## Data memo: surface energy and mean nearest-neighbour distance of films with (001) faces that contain iron

Scope: 18 films with (001) faces that contain iron. Quantities: surface energy and mean nearest-neighbour distance. Method: MACE-MPA-0, run in MACE 0.3.16.

```
crystal,crystal structure,film,surface energy (J/m²),mean nearest-neighbour distance (Å)
TiFe2O5(001),Cmcm,5.1 Å,1.0,1.88
FeB(001),Pnma,3.9 Å,2.8,1.88
FeAsS(001),P2_1/c,10.5 Å,1.2,2.22
FeSi(001),P2_13,11.2 Å,2.1,2.29
CrFeSi2(001),P2_1,4.5 Å,1.9,2.30
FePdSi2(001),P2_1,14.0 Å,1.5,2.34
FeGe(001),P2_13,4.7 Å,1.2,2.36
FeMoSi2(001),P2_1,9.4 Å,2.4,2.37
Ga3Fe(001),P4_2/mnm,16.2 Å,1.3,2.39
Fe2Co3(001),I4/mmm,7.1 Å,2.5,2.40
Al3Fe2(001),I4/mmm,14.2 Å,1.1,2.43
Fe(001),fcc,6.8 Å,2.3,2.44
Fe3Ni2(001),C2/m,16.5 Å,2.4,2.46
FeCoNi(001),P2/m,12.2 Å,2.3,2.46
FeTe2(001),Pnnm,11.5 Å,0.8,2.47
FeNi(001),Pmma,8.6 Å,2.4,2.47
FeAgAs(001),P4/nmm,12.0 Å,0.6,2.48
Al3Fe4(001),I4/mmm,9.8 Å,1.3,2.51
```

In this table, the surface energy and the mean nearest-neighbour distance show no clear relation.